Computed elastic constant C33, elastic constant C13, maximum zone-centre phonon frequency without LO shift and longitudinal speed of sound for crystals of three elements

For 7 crystals of three elements, the elastic constant C33, elastic constant C13, maximum zone-centre phonon frequency without LO shift and longitudinal speed of sound were calculated with MACE-MPA-0 in MACE and are given in the table.

| crystal | C33 (GPa) | C13 (GPa) | max. phonon at Γ, no LO shift (cm⁻¹) | longitudinal speed of sound (km/s) |
|---|---|---|---|---|
| CaSnSe2 (R-3m) | 76.59 | 37.15 | 181 | 4.183 |
| Li8RhO6 (P6_3cm) | 99.43 | 52.98 | 598 | 6.467 |
| SrCuN (P6_3/mmc) | 137.79 | 38.10 | 211 | 4.734 |
| Zr6TiTe2 (P-62m) | 144.34 | 87.59 | 214 | 4.750 |
| Al4AsP3 (R3m) | 172.34 | 55.06 | 446 | 7.459 |
| TiAl3O6 (R3) | 327.01 | 119.22 | 688 | 9.440 |
| TaVO4 (P-42_1m) | 378.98 | 140.51 | 824 | 6.700 |

Of all entries, TaVO4 has the highest elastic constant C33 (378.98 GPa) and CaSnSe2 the lowest elastic constant C33 (76.59 GPa). In general, the elastic constant C33 is higher where the elastic constant C13 is higher. Li8RhO6 and SrCuN are one exception to this tendency: Li8RhO6 has the higher elastic constant C13 (52.98 GPa against 38.10 GPa), yet its elastic constant C33 is lower (99.43 GPa against 137.79 GPa). Averaged over the 3 crystals that contain oxygen, the elastic constant C33 is 268.47 GPa. The remaining crystals average 132.76 GPa.